The table lists the maximum atomic spin moment and density of states near the Fermi level of 8 crystals of the Cu3Au type, calculated with r2SCAN in GPAW. Before these calculations, the structures were relaxed with PBE.

\begin{tabular}{lrr}
\hline
crystal & max. spin moment of an atom (μB) & DOS within 0.2 eV of the Fermi level (states/eV per atom) \\
\hline
FePt3 & 3.49 & 0.73 \\
Fe3Pd & 3.04 & 0.96 \\
Fe3Ni & 2.90 & 0.98 \\
VAg3 & 2.67 & 0.46 \\
TiAg3 & 1.28 & 0.95 \\
NiPt3 & 1.06 & 1.35 \\
Ni3Pt & 0.95 & 1.23 \\
AlNi3 & 0.38 & 0.56 \\
\hline
\end{tabular}

At 1.35 states/eV per atom, the density of states near the Fermi level of NiPt3 is the highest in the table. At 0.46 states/eV per atom, that of VAg3 is the lowest. The table shows no clear relation between density of states near the Fermi level and maximum atomic spin moment. Averaged over the 3 crystals that contain platinum, the density of states near the Fermi level is 1.10 states/eV per atom. For the remaining crystals it is 0.78 states/eV per atom. Similar density of states near the Fermi level does not mean similar maximum atomic spin moment: Fe3Pd and TiAg3 have densities of states near the Fermi level of 0.96 states/eV per atom and 0.95 states/eV per atom, yet maximum atomic spin moments of 3.04 μB and 1.28 μB.